This table reports calculated band gaps for 9 crystals of space group P2_1/m. The calculations were made with LDA in Quantum ESPRESSO 7.5. All structures had first been relaxed using PBEsol. The mean atomic mass is fixed by the formula of each crystal and is therefore not a calculated result.

| crystal | band gap (eV) | mean atomic mass (u) |
|---|---|---|
| PtIrSi2 | 0.00 | 111 |
| PbSeO3 | 2.77 | 67 |
| Al3CoNi2 | 0.00 | 43 |
| RbHS | 2.82 | 40 |
| NbVO4 | 0.00 | 35 |
| ZrTiO4 | 3.01 | 34 |
| Si2GeN4 | 3.66 | 26 |
| KHS | 3.04 | 24 |
| NaHS | 2.96 | 19 |

As a tendency, the mean atomic mass and the band gap run in opposite directions: the crystals whose mean atomic mass is higher mostly have a band gap that is smaller. Compared with NbVO4, PbSeO3 has a higher mean atomic mass, 67 u against 35 u. Its band gap, however, is larger: 2.77 eV for PbSeO3 and 0.00 eV for NbVO4.

Another case I found runs against the trend as well. For Si2GeN4 the mean atomic mass is 26 u and for NaHS it is 19 u, so Si2GeN4 has the higher mean atomic mass. Even so, the band gap of Si2GeN4, 3.66 eV, is larger than that of NaHS, 2.96 eV. No consistent trend in band gap appears along NaHS 2.96 eV, KHS 3.04 eV, RbHS 2.82 eV, even though only one element changes down a group. Taking the 3 crystals that contain sulfur as a group, I obtain a mean band gap of 2.94 eV, against 1.57 eV for all other entries.